Maximum atomic spin moment and degree of spin polarisation near the Fermi level across crystals that contain aluminium

The table lists the maximum atomic spin moment and degree of spin polarisation near the Fermi level of 7 crystals that contain aluminium, calculated with r2SCAN in VASP. Geometries were relaxed with PBEsol before the runs reported here. Mean atomic masses come from the chemical formulas, not from the calculations.

```
crystal      structure  mean atomic mass (u)  max. spin moment of an atom (μB)  degree of spin polarisation (%)
Al2Co5Cu          P3m1                    52                              1.92                               55
La3Mn3Al2C2      P-4m2                    66                              3.87                               14
YMnAl           P4/nmm                    57                              3.31                               11
AlGaNi6         P4/mmm                    56                              0.34                               62
AlCoCu            Fmmm                    50                              1.53                               37
Mn2AlAs3         P-6m2                    60                              3.50                                9
CeAlSn          I4_1md                    95                              0.96                               87
```

In this set, the degree of spin polarisation near the Fermi level is highest for CeAlSn (87 %) and lowest for Mn2AlAs3 (9 %). Broadly, a larger maximum atomic spin moment goes with a lower degree of spin polarisation near the Fermi level in this set. Despite a maximum atomic spin moment of 1.92 μB, larger than the 1.53 μB of AlCoCu, Al2Co5Cu has a degree of spin polarisation near the Fermi level of 55 %, which is higher than the 37 % of AlCoCu. Mean degree of spin polarisation near the Fermi level: 11 % for the 3 crystals that contain manganese, 60 % for the others.